# Table of Young's modulus, elastic constant C44 and Debye temperature for crystals of space group P4/mmm

The table below lists the Young's modulus, elastic constant C44 and Debye temperature of 9 crystals of space group P4/mmm, calculated with EAM in LAMMPS.

```
crystal   Young's modulus (GPa)  C44 (GPa)  elastic Debye temperature (K)
CoMo3                       254     103.08                            431
Ta3WMo2                     243     105.26                            321
CuAgPt2                     181      92.85                            278
Fe5Co4Ni                    168     123.66                            407
Ni3Pd                       160      87.89                            362
Fe6PdPt                     117      82.72                            292
Fe2NiPt                     116      85.29                            266
ZrCu2Pd                      96      80.88                            267
Al5Co                        89      38.72                            417
```

CoMo3 shows the highest Young's modulus in the table (254 GPa), while the lowest belongs to Al5Co (89 GPa). Where the Young's modulus is higher, the elastic constant C44 is mostly higher as well. CoMo3 goes against this trend. Its Young's modulus is higher than that of Fe5Co4Ni, 254 GPa against 168 GPa. Yet its elastic constant C44 is lower, 103.08 GPa against 123.66 GPa.